**Table of crystals of space group P-3m1: minimum direct gaps**

With rev-vdW-DF2 in CP2K 2026.2, the minimum direct gaps were calculated for 6 crystals of space group P-3m1. The results are listed in the table. Before these calculations, the structures had been relaxed with PBEsol. The mean atomic mass is fixed by the formula. It is not obtained from the calculations.

```
crystal,mean atomic mass (u),minimum direct gap (eV)
BaMg2F6,33.3,5.8
BaCa2F6,36.8,6.7
K2Al2Sb2O7,37.5,3.5
Sc2InN3,41.1,2.1
BaZn2F6,42.5,4.3
Pb3SeS2,127.4,0.3
```

- At the top of the range in minimum direct gap stands BaCa2F6, with 6.7 eV. At the bottom stands Pb3SeS2, with 0.3 eV.
- The mean atomic mass and the minimum direct gap tend to move in opposite directions. A higher mean atomic mass is mostly found with a smaller minimum direct gap.
- One exception is BaCa2F6 compared with BaMg2F6: BaCa2F6 has the higher mean atomic mass of the two (36.8 u against 33.3 u), yet its minimum direct gap is larger (6.7 eV against 5.8 eV).
- For BaCa2F6, the mean atomic mass is 36.8 u, and for K2Al2Sb2O7, 37.5 u. These are nearly the same. The minimum direct gap values, 6.7 eV and 3.5 eV, are not.